### The calculated elastic constant C12 and Poisson's ratio of a set of crystals of space group P4/mmm

For each of 9 crystals of space group P4/mmm, the table gives the elastic constant C12 and Poisson's ratio, computed with PBE using the VASP code.

```
crystal   C12 (GPa)  Poisson's ratio
TiNiSi2      161.92             0.37
KLaHf2O6      69.47             0.26
InAu          62.83             0.45
NaInS         19.12             0.25
MgSnTe2       39.87             0.25
CsRbBr2        4.71             0.29
Al3RhIr2     153.59             0.29
ZrVN2        193.58             0.25
NbAlCo2      130.56             0.30
```

As far as this table goes, the Poisson's ratio and the elastic constant C12 seem to be unrelated.